Calculated effective electron mass and density of crystals that contain carbon

For 10 crystals that contain carbon, the effective electron mass and density were calculated with r2SCAN in VASP and are given in the table.

```
crystal               electron mass (mₑ)  density (g/cm³)
Ge2C3 (R-3m)                       0.172             5.52
LiGaC (half-Heusler)               0.293             4.86
Si4SnC5 (R3m)                      0.333             4.24
Mg2Ge2SeC2S (Fmm2)                 0.362             3.93
Si5GeC6 (P3m1)                     0.449             3.73
NaAg3C2O6 (P-3m1)                  0.505             5.04
Ca3MgC4N8 (R-3m)                   0.589             2.34
Sc2C3N6 (C2/m)                     0.854             2.89
Li2CO3 (P6_3/mmc)                  0.994             2.18
CaZnC2O6 (R-3)                     1.012             3.48
```

Of all entries, Ge2C3 has the highest density, at 5.52 g/cm³, and Li2CO3 the lowest, at 2.18 g/cm³. On the whole, as density rises, effective electron mass falls, with some departures. Compare NaAg3C2O6 with Si4SnC5: density 5.04 g/cm³ against 4.24 g/cm³, effective electron mass 0.505 mₑ against 0.333 mₑ. The density of NaAg3C2O6 is higher, yet its effective electron mass is larger. Likewise, CaZnC2O6 and Ca3MgC4N8 do not follow the trend. Of the two, CaZnC2O6 has the higher density (3.48 g/cm³ against 2.34 g/cm³), while its effective electron mass, 1.012 mₑ, is larger than the 0.589 mₑ of Ca3MgC4N8. These results say nothing about whether all the crystals can be made, and some are purely hypothetical.